Calculated electron affinity, ionisation energy and band gap are tabulated for 12 films that contain silicon. Calculations were done with PBE in VASP 6.6.1. The crystal structures had been relaxed with a different method, PBEsol, before these calculations.

```
crystal           crystal structure                               film  electron affinity (eV)  ionisation energy (eV)  band gap (eV)
Hf3SiO8(010)                   Cmmm                              9.9 Å                     4.9                    7.08            2.2
HfSiO4(110)                   F-43m                              5.8 Å                     4.5                    5.33            0.8
SiTe2(110)                    I-42d                             20.0 Å                     4.5                    5.39            0.9
ZrSi3O8(010)                   Cmmm                              9.5 Å                     4.3                    6.62            2.3
Si2Ge2Cl(010)                     –  13 Å, H-capped, Cl at the surface                     5.2                    5.59            0.3
SiGeSnN4(010)                P2_1/m                              7.8 Å                     5.4                    5.68            0.3
Si15As2N18(0001)                  –             7 Å, As at the surface                     4.1                    5.32            1.2
SrAl2Si2(11-20)               P-3m1                              8.4 Å                     3.2                    3.65            0.4
Si4GeSn(010)                   Imm2                    8.0 Å, H-capped                     3.6                    4.48            0.9
Si2Sn(101)                 I4_1/amd                    4.0 Å, H-capped                     3.5                    4.71            1.2
SiGeO4(010)                    Cmmm                             12.3 Å                     5.4                    7.76            2.4
SiGe2Pb(11-20)                  R3m                              4.2 Å                     4.3                    4.65            0.3
```

The highest ionisation energy is found for SiGeO4(010) (7.76 eV), the lowest for SrAl2Si2(11-20) (3.65 eV). A tendency is seen: as the ionisation energy rises, the electron affinity mostly rises with it. Compare Hf3SiO8(010) (ionisation energy 7.08 eV, electron affinity 4.9 eV) with SiGeSnN4(010) (ionisation energy 5.68 eV, electron affinity 5.4 eV). Hf3SiO8(010) has the higher ionisation energy, yet the smaller electron affinity. A mean ionisation energy of 6.70 eV is found for the 4 crystals that contain oxygen, against 4.93 eV for the rest.